For 14 films that contain aluminium I calculated the band gap and electron affinity with LDA, using VASP, and collected the results in the table below. Before these calculations, the structures had been relaxed with a different method, PBE.

| crystal | crystal structure | film | band gap (eV) | electron affinity (eV) |
|---|---|---|---|---|
| AlGaO3(100) | C2/m | 11.9 Å | 2.995 | 4.47 |
| AlN(110) | zinc blende | 12.4 Å | 2.643 | 3.30 |
| AlB2N3(100) | Imm2 | 5.5 Å | 2.541 | 3.51 |
| AlCuS2(110) | I-42d | 9.4 Å | 1.501 | 4.32 |
| AlGa2In2P5(11-20) | R3m | 8.0 Å | 1.293 | 4.29 |
| YScAlInN4(010) | Cm | 8.8 Å | 1.278 | 3.21 |
| AlGa4P5(100) | I-4m2 | 7.8 Å | 1.192 | 4.42 |
| Al3GaInAs5(11-20) | R3m | 8.2 Å | 1.085 | 4.31 |
| AlGaSbAs(11-20) | P3m1 | 8.5 Å | 1.046 | 4.23 |
| Al2AsP(11-20) | R3m | 9.9 Å | 0.838 | 4.82 |
| KAlMo2O8(10-10) | P-3m1 | 9.7 Å | 0.587 | 6.08 |
| Al2InP3(11-20) | P3m1 | 6.0 Å | 0.565 | 5.14 |
| AlIn2As3(11-20) | P3m1 | 6.4 Å | 0.481 | 4.83 |
| GaAlAs2(11-20) | R3m | 6.1 Å | 0.309 | 5.10 |

- The largest band gap in the table belongs to AlGaO3(100) (2.995 eV). The smallest belongs to GaAlAs2(11-20) (0.309 eV).
- As a rough rule, crystals with a larger electron affinity here tend to have a smaller band gap, though not in every case.
- For AlGaO3(100) and YScAlInN4(010), the electron affinity is 4.47 eV and 3.21 eV, and the band gap is 2.995 eV and 1.278 eV. Here the crystal with the larger electron affinity has the larger band gap, against the tendency.